# Change in volume per atom, substitution energy, gap between filled and empty levels and distance to the site's neighbours in a set of gold-doped crystals

Using the unnamed code with r2SCAN+D3(BJ)-ATM, the change in volume per atom, substitution energy, gap between filled and empty levels and distance to the site's neighbours of 8 gold-doped crystals were calculated, and they are listed in the following table.

```
crystal	crystal structure	defect	change in volume (%)	substitution energy (eV)	gap between filled and empty levels (eV)	mean distance to neighbours (Å)
Si3N4	P31c	Au-doped, cell of 28 atoms	3.25	10.3	0.04	2.0756
ZrO2	P4_2/nmc	Au-doped, cell of 48 atoms	1.69	12.9	0.85	2.0008
SrTiO3	I4/mcm	Au-doped, cell of 40 atoms	1.33	11.6	0.00	2.0387
ZnCu2SiSe4	I-4	Au-doped, cell of 32 atoms	0.79	2.0	0.00	2.5444
Ca2SnO4	Pbam	Au-doped, cell of 28 atoms	0.16	6.0	0.60	2.1502
Ta2O5	Cmmm	Au-doped, cell of 28 atoms	-0.23	13.1	1.03	1.9747
LiTaO3	R3c	Au-doped, cell of 70 atoms	-0.30	12.3	2.22	1.9948
CdSiAs2	I-42d	Au-doped, cell of 40 atoms	-0.63	1.1	0.00	2.5438
```

Crystals with a higher substitution energy mostly have a smaller distance to the site's neighbours. The tendency does not hold for Au-doped ZrO2 and Au-doped LiTaO3. Although the substitution energy of Au-doped ZrO2 is higher (12.9 eV against 12.3 eV), its distance to the site's neighbours is larger (2.0008 Å against 1.9948 Å).

On average, the distance to the site's neighbours is 2.0318 Å for the 5 crystals that contain oxygen and 2.3879 Å for the rest. The distance to the site's neighbours of Au-doped ZnCu2SiSe4, 2.5444 Å, is the largest value in the table, and that of Au-doped Ta2O5, 1.9747 Å, is the smallest.

The defects are neutral, and their energies are given for atoms exchanged with the pure elements.